Point defects in crystals that contain arsenic compared by defect formation energy and density of states near the Fermi level

The table below lists the defect formation energy and density of states near the Fermi level of 10 point defects in crystals that contain arsenic, calculated with PBE+D3(BJ) in VASP.

| crystal | crystal structure | defect | defect formation energy (eV) | DOS within 0.4 eV of the Fermi level (states/eV per atom) |
|---|---|---|---|---|
| Sb2AsS2 | C2/m | S-on-As antisite, cell of 30 atoms | −0.122 | 0.12 |
| As4P | Cm | As vacancy (site 3 of 8), cell of 29 atoms | 1.413 | 0.26 |
| PtAs2 | P-3m1 | Pt vacancy, cell of 26 atoms | 1.060 | 0.38 |
| NbAs2 | I4/mmm | As-on-Nb antisite, cell of 27 atoms | 4.264 | 0.44 |
| As2TeC2 | P-3m1 | C vacancy, cell of 34 atoms | −1.406 | 0.23 |
| PdAs2 | I4/mmm | As vacancy, cell of 26 atoms | −0.009 | 0.37 |
| Sb4As3Br3 | C2/m | Br-on-As antisite (3-fold site), cell of 40 atoms | −0.366 | 0.25 |
| ZrTiAs2Br2 | P2/m | As interstitial, cell of 25 atoms | 0.536 | 0.49 |
| As | Cmce | As vacancy, cell of 23 atoms | 1.483 | 0.22 |
| MoAs2 | I4/mmm | As vacancy, cell of 26 atoms | −1.415 | 0.58 |

In the table, the As-on-Nb antisite in NbAs2 has the highest defect formation energy and the As vacancy in MoAs2 the lowest, with values of 4.264 eV and −1.415 eV respectively. Setting the density of states near the Fermi level beside the defect formation energy, we see no recognizable trend in the values of this table.

Here the defects are neutral, and any atoms added or removed are exchanged with the pure elements when computing their energies.